Crystals that contain gallium: calculated band gaps

We calculated band gaps for 15 crystals that contain gallium. The method was PBE, and the program was GPAW with local orbitals. The geometries used here were relaxed with PBEsol first. The mean atomic mass column is derived from the formula alone.

```
crystal             band gap (eV)  mean atomic mass (u)
Al3GaO6 (R3)                 4.75                    25
ScAlGa4In2O12 (P1)           2.38                    39
Ga3InO6 (Cm)                 1.68                    42
Al2GaAsP2 (Imm2)             1.48                    43
Al2GaAs3 (Imm2)              1.45                    58
Ga2O3 (Cmcm)                 1.40                    37
Ga4As3P (Amm2)               0.81                    67
GaInN2 (P3m1)                0.37                    53
AlGaIn2S6 (P-6m2)            0.36                    52
Al2Ga2SbN3 (Pm)              0.00                    45
GaCu6Sn (Pmm2)               0.00                    71
GaAlSb2 (P2/m)               0.00                    85
Ga4Sb3P (Cm)                 0.00                    84
Ga2In2Sb3P (Fmm2)            0.00                    96
VGaS4 (Cmmm)                 0.00                    41
```

Averaged over the 4 crystals that contain oxygen, the band gap is 2.55 eV. The remaining crystals give 0.41 eV. As a tendency, a larger band gap goes with a lower mean atomic mass. The tendency does not hold for Al2GaAs3 and VGaS4. Al2GaAs3 has a larger band gap (1.45 eV vs. 0.00 eV). Its mean atomic mass is nonetheless higher (58 u vs. 41 u).